## Calculated defect formation energy and maximum shift of a host atom for point defects in crystals that contain indium

Calculations with r2SCAN in VASP 6.6.1 give the defect formation energy and maximum shift of a host atom of the 10 point defects in crystals that contain indium shown in the table.

```
crystal	crystal structure	defect	defect formation energy (eV)	max. shift of a host atom (Å)
InBi2SbTe6	–	Te vacancy (next to 2 Bi and 1 In), sheet, cell of 19 atoms	1.392	0.525
In3SbP2	C222	P vacancy (site 2 of 3), cell of 23 atoms	2.270	0.518
In2BAsP2	I-4m2	As-on-B antisite, cell of 30 atoms	-0.904	0.475
RbIn6Au4	P-6m2	Au-on-In antisite (4-fold site), cell of 33 atoms	0.397	0.124
ScInN2	Pmmn	In vacancy, cell of 31 atoms	5.229	0.114
Al5InSb3As3	P3m1	Al-on-Sb antisite (site 1 of 3), cell of 36 atoms	2.724	0.110
Ga2In4As3P3	Cm	As-on-P antisite (site 3 of 3), cell of 24 atoms	-0.103	0.060
ScAlInN3	P3m1	In-on-Sc antisite, cell of 24 atoms	4.768	0.045
YIn3N4	Pm-3m	In-on-Y antisite, cell of 32 atoms	3.708	0.042
AlGaIn2Sb4	P-4m2	Al-on-Ga antisite, cell of 32 atoms	-0.107	0.008
```

No clear trend connects the defect formation energy with the maximum shift of a host atom for these crystals. The mean maximum shift of a host atom is 0.351 Å over the 3 crystals that contain phosphorus and 0.138 Å over the rest.

All defects are taken as neutral. Their energies are given for exchange of atoms with the pure elements.